For 11 crystals of three elements, the elastic constant C11, shear modulus, formation energy and elastic constant C33 were determined by calculation. The method was SevenNet-l3i5+D3(BJ) and the code was SevenNet.

| crystal | structure | C11 (GPa) | shear modulus (GPa) | formation energy (eV/atom) | C33 (GPa) |
|---|---|---|---|---|---|
| Ge5SnN8 | I-4 | 240 | 81 | -0.0772 | 230.10 |
| ZnGeN2 | R3m | 291 | 73 | -0.1443 | 319.16 |
| Ga2InSb3 | P6_3mc | 57 | 14 | -0.0518 | 69.37 |
| Sr4Sb2O | I4/mmm | 76 | 20 | -1.6446 | 71.97 |
| GaInS2 | P6_3mc | 80 | 14 | -0.6338 | 51.36 |
| WTeSe | P-6m2 | 126 | 19 | -0.3173 | 50.33 |
| AlInO3 | R3m | 286 | 82 | -2.3416 | 303.57 |
| Rb3Cr2Cl9 | P6_3/mmc | 28 | 7 | -1.6857 | 30.46 |
| Al4As3P | P3m1 | 128 | 32 | -0.4696 | 142.44 |
| In4Se3S | P3m1 | 64 | 12 | -0.5123 | 40.89 |
| Rb3W2Cl9 | P6_3/mmc | 24 | 6 | -1.4526 | 26.91 |

On the whole, the data show a positive tendency, with a higher shear modulus mostly found alongside a higher elastic constant C33. One exception is Ga2InSb3 relative to WTeSe. The elastic constant C33 is 69.37 GPa for Ga2InSb3 and 50.33 GPa for WTeSe, but the shear modulus of Ga2InSb3, 14 GPa, is lower than the 19 GPa of WTeSe. Of the crystals considered, AlInO3 has the highest shear modulus, at 82 GPa, whereas Rb3W2Cl9 has the lowest, at 6 GPa.